# Films with (110) faces that contain molybdenum: calculated density of states near the Fermi level and work function

The table contains 9 films with (110) faces that contain molybdenum. For each crystal it shows the density of states near the Fermi level and work function, calculated with PBEsol in Quantum ESPRESSO 7.5.

```json
[
  {"crystal": "WMo(110)", "crystal structure": "Cmme", "film": "9.0 Å", "DOS within 0.2 eV of the Fermi level (states/eV per atom)": 0.8, "work function (eV)": 4.2},
  {"crystal": "TaNbMo2(110)", "crystal structure": "Heusler", "film": "4.5 Å", "DOS within 0.2 eV of the Fermi level (states/eV per atom)": 1.4, "work function (eV)": 4.5},
  {"crystal": "WMo2(110)", "crystal structure": "–", "film": "9 Å, Mo at the surface", "DOS within 0.2 eV of the Fermi level (states/eV per atom)": 0.8, "work function (eV)": 4.8},
  {"crystal": "TiMo(110)", "crystal structure": "CsCl type", "film": "4.4 Å", "DOS within 0.2 eV of the Fermi level (states/eV per atom)": 1.5, "work function (eV)": 4.6},
  {"crystal": "Ta2CoMo(110)", "crystal structure": "Heusler", "film": "4.4 Å", "DOS within 0.2 eV of the Fermi level (states/eV per atom)": 1.3, "work function (eV)": 4.5},
  {"crystal": "Nb3Mo4(110)", "crystal structure": "C2/m", "film": "4.4 Å", "DOS within 0.2 eV of the Fermi level (states/eV per atom)": 1.3, "work function (eV)": 4.4},
  {"crystal": "WMoSi4(110)", "crystal structure": "P4/mmm", "film": "6.8 Å", "DOS within 0.2 eV of the Fermi level (states/eV per atom)": 0.6, "work function (eV)": 4.3},
  {"crystal": "MoAs(110)", "crystal structure": "I4_1md", "film": "4.7 Å", "DOS within 0.2 eV of the Fermi level (states/eV per atom)": 0.8, "work function (eV)": 4.8},
  {"crystal": "TiMo6(110)", "crystal structure": "C2/m", "film": "8.6 Å", "DOS within 0.2 eV of the Fermi level (states/eV per atom)": 0.9, "work function (eV)": 4.4}
]
```

In this table, the work function and the density of states near the Fermi level show no clear relation.